Minimum optical phonon frequency, maximum zone-centre phonon frequency without LO shift and density of crystals of two elements

Listed here are 14 crystals of two elements with their minimum optical phonon frequency, maximum zone-centre phonon frequency without LO shift and density. The values come from calculations with RPBE+D3, run in VASP.

```
crystal,structure,min. optical phonon at Γ (cm⁻¹),"max. phonon at Γ, no LO shift (cm⁻¹)",density (g/cm³)
Li2Te,antifluorite,254.4,303,3.5
CdTe,wurtzite,13.9,137,5.6
CdS,wurtzite,39.5,284,4.7
Li2Se,antifluorite,286.8,346,3.0
CdSe,wurtzite,25.9,177,5.4
AlSb,wurtzite,46.7,320,4.1
AlN,wurtzite,234.8,723,3.2
LiCl,NiAs type,92.1,419,2.0
AlP,wurtzite,102.0,433,2.3
LiBr,NiAs type,68.7,379,3.4
SiC,P6_3mc,191.5,905,3.2
CdCl2,R-3m,110.9,213,3.9
LiI,NiAs type,53.6,330,4.1
AlAs,wurtzite,68.9,361,3.6
```

A higher maximum zone-centre phonon frequency without LO shift goes, on the whole, with a lower density. Compared with LiCl, SiC has a higher maximum zone-centre phonon frequency without LO shift, 905 cm⁻¹ against 419 cm⁻¹. Even so, its density of 3.2 g/cm³ is higher than that of LiCl, 2.0 g/cm³.